## Results for point defects in crystals that contain arsenic: distance to the site's neighbours and change in volume per atom

The table below lists the distance to the site's neighbours and change in volume per atom of 13 point defects in crystals that contain arsenic, calculated with r2SCAN in the unnamed code.

| crystal | crystal structure | defect | mean distance to neighbours (Å) | change in volume (%) |
|---|---|---|---|---|
| GaIn3AsN3 | Cm | 8.33% S, +1% biaxial strain in the (11-20) plane | 2.5093 | 3.3 |
| Al3Sb2As | P3m1 | 25% Te | 2.6981 | 2.7 |
| Al2In2SbAs3 | Pmm2 | Te-doped, cell of 32 atoms | 2.8242 | 2.3 |
| In5As3P2 | Imm2 | Pb-doped, cell of 30 atoms | 2.7642 | 1.7 |
| SnAs | rock salt | 3.7% Sb | 2.9802 | 0.9 |
| Al6SbAs5 | P3m1 | Ti-doped, cell of 48 atoms | 2.5205 | 0.5 |
| Ga4Sb2AsP | Pm | Si-doped, cell of 32 atoms | 2.4027 | 0.3 |
| AlIn5As6 | Cm | Ge-doped, cell of 24 atoms | 2.5844 | 0.2 |
| In7As5P2 | R3m | 6.67% Ge | 2.6045 | 0.0 |
| In6SbAs5 | Pm | Ge-doped, cell of 24 atoms | 2.6107 | -0.1 |
| CdGeAs2 | I-42d | Ag-doped, cell of 40 atoms | 2.5652 | -0.5 |
| Al2InSbAs2 | P3m1 | 11.1% Se | 2.6631 | -0.8 |
| Ga2In2Sb3As | R3m | Si-doped, cell of 32 atoms | 2.6329 | -0.9 |

The distance to the site's neighbours ranged from 2.4027 Å for Si-doped Ga4Sb2AsP to 2.9802 Å for SnAs with 3.7% Sb. Across the table, the distance to the site's neighbours gave no clear indication of the change in volume per atom.

For the 3 crystals that contain gallium, the mean distance to the site's neighbours came to 2.5150 Å, compared with 2.6815 Å for the others. GaIn3AsN3 with 8.33% S and Ti-doped Al6SbAs5 had nearly the same distance to the site's neighbours (2.5093 Å and 2.5205 Å) but clearly different changes in volume per atom (3.3 % and 0.5 %).